For 9 crystals of two elements, the band gaps were calculated with BLYP using VASP, and the results are collected below. Before these calculations, all structures had been relaxed with PBE. Unlike the other columns, the mean atomic mass is not computed but simply read off from the formula. Measured band gaps are usually larger than those calculated with BLYP.

| crystal | structure | mean atomic mass (u) | band gap (eV) |
|---|---|---|---|
| Al5In | C2/m | 41.62 | 0.000 |
| SiO2 | P3_121 | 20.03 | 5.628 |
| AlAs | zinc blende | 50.95 | 1.747 |
| SiC | zinc blende | 20.05 | 1.719 |
| CrSi2 | P6_222 | 36.06 | 0.371 |
| TaSn | P-3m1 | 149.83 | 0.000 |
| CoGe | C2/m | 65.78 | 0.000 |
| MgAl5 | C2/m | 26.54 | 0.000 |
| CO2 | P4_12_12 | 14.67 | 6.670 |

In general, where the band gap is larger, the mean atomic mass is lower, with some exceptions. AlAs does not fit this tendency. Its band gap is larger than that of MgAl5 (1.747 eV against 0.000 eV), yet its mean atomic mass is higher (50.95 u against 26.54 u).